Computed density of states near the Fermi level and work function in films that contain phosphorus

The density of states near the Fermi level and work function shown below were computed for 10 films that contain phosphorus using LDA in GPAW. Structural relaxation had been carried out beforehand with PBEsol, and these structures were used without change.

```
crystal            crystal structure                    film  DOS within 0.2 eV of the Fermi level (states/eV per atom)  work function (eV)
CaGeBP(100)                        –  8 Å, Ge at the surface                                                        0.3               3.931
CdGeAsP(11-20)                   R3m                   6.2 Å                                                        0.3               5.197
Ta6Nb3P2N7(10-10)                  –  14 Å, P at the surface                                                        0.4               5.110
CdGeP2(11-20)                    R3m                   6.0 Å                                                        0.4               5.324
Hf2AsP(11-20)               P6_3/mmc                   7.4 Å                                                        0.6               4.340
SrMn2P2(11-20)                 P-3m1                   7.5 Å                                                        0.7               3.543
RuP(100)                        Pnma                  11.0 Å                                                        0.7               5.205
BaRu2AsP(101)                      –   8 Å, P at the surface                                                        0.8               4.296
Nb2AsP(010)                     Imm2                   5.1 Å                                                        0.9               4.661
BaFe2AsP(100)                   I4mm                   3.8 Å                                                        0.9               4.530
```

The work function ranges from 3.543 eV for SrMn2P2(11-20) to 5.324 eV for CdGeP2(11-20). For these crystals, the work function and the density of states near the Fermi level appear to vary independently of one another. Although the work function of CdGeAsP(11-20) (5.197 eV) is close to that of RuP(100) (5.205 eV), the density of states near the Fermi level is quite different: 0.3 states/eV per atom for CdGeAsP(11-20) against 0.7 states/eV per atom for RuP(100).